**Crystals of space group P3m1: density and mean nearest-neighbour distance**

So far, 18 crystals of space group P3m1 have been calculated with PBEsol in VASP, and their density and mean nearest-neighbour distance are listed in the table. The column of mean atomic masses follows from each formula and needs no calculation.

```
crystal	density (g/cm³)	mean atomic mass (u)	mean nearest-neighbour distance (Å)
Al7GaN8	3.6	23.17	1.8974
SiGeSn4O8	5.2	50.25	1.9408
Al2Ga3SbN6	5.4	39.08	1.9462
MgCoO2	4.2	28.81	1.9472
Al2In2AsN3	5.3	50.07	2.0282
BaGeCO	5.7	59.49	2.0776
YScIn2N4	5.6	52.44	2.1402
TaNb2MoC2	10.1	81.12	2.1530
Ta3Nb3CN2	11.8	95.73	2.1618
Zr5HfCN5	8.3	59.72	2.2747
Cd2SO	5.6	68.22	2.2809
Co6Pd2SiGe3	9.4	67.70	2.3616
TiNbCo8W2	11.5	81.66	2.4324
AlGaIn4Sb2As4	5.3	91.60	2.5786
Li3Ag3BrCl5	4.4	50.13	2.6404
Zn4Pb4Te5S3	6.1	114.03	2.6593
In3NiAg	8.7	102.20	2.6885
ZnPb4TeSe4	7.7	133.77	2.7955
```

Where the mean atomic mass is higher, the mean nearest-neighbour distance is usually larger too. The trend does not hold for TaNb2MoC2 and Li3Ag3BrCl5. Although TaNb2MoC2 has the higher mean atomic mass (81.12 u against 50.13 u), its mean nearest-neighbour distance is smaller: 2.1530 Å against 2.6404 Å. Although SiGeSn4O8 and Li3Ag3BrCl5 have nearly the same mean atomic mass (50.25 u and 50.13 u), their mean nearest-neighbour distances differ clearly, at 1.9408 Å and 2.6404 Å. Ranked by mean nearest-neighbour distance, ZnPb4TeSe4 stands at the top with 2.7955 Å and Al7GaN8 at the bottom with 1.8974 Å.